### Density of states near the Fermi level and distance to the site's neighbours for a set of point defects in crystals that contain silicon

Using GPAW and PBEsol, we calculated the density of states near the Fermi level and distance to the site's neighbours of 12 point defects in crystals that contain silicon, and the table that follows lists them for each crystal.

```
crystal,crystal structure,defect,DOS within 0.4 eV of the Fermi level (states/eV per atom),mean distance to neighbours (Å)
Ti3V2Si3,P6_3/mcm,"Cr-doped, cell of 32 atoms",0.695,2.4880
YSi2,P6/mmm,12.5% Ge,0.516,2.4328
NbSiC2,P6_3mc,"Sc-doped, cell of 32 atoms",0.358,2.1454
NiSi2,I4/mmm,"25% Au, −0.75% biaxial strain in the (001) plane",0.347,2.5280
WSiC2,P3m1,11.1% B,0.332,1.7259
SiPb3C2,–,"B-doped, sheet, cell of 24 atoms",0.300,2.3565
PdPtIr2Si4,Pm,25% In,0.276,2.7202
SiGe2Sn,P6_3mc,"25% Nb, +0.8% biaxial strain in the (0001) plane",0.275,2.5321
Si3Ge2SnC2,R3m,"Bi-doped, cell of 32 atoms",0.193,2.3329
W2Si3Ge,P2/m,"Sb-doped, cell of 24 atoms",0.191,2.7278
Si5Ge2C3,Cm,6.67% Ga,0.158,2.0055
Si3Sn,Pmma,12.5% Ga,0.128,2.5552
```

The density of states near the Fermi level is highest for Cr-doped Ti3V2Si3, at 0.695 states/eV per atom, and lowest for Si3Sn with 12.5% Ga, at 0.128 states/eV per atom. Knowing the density of states near the Fermi level of a crystal here tells you little about its distance to the site's neighbours, since the two show no clear connection. Grouping the crystals gives the following means for the density of states near the Fermi level: 0.204 states/eV per atom for the 4 that contain germanium, and 0.369 states/eV per atom for the remainder.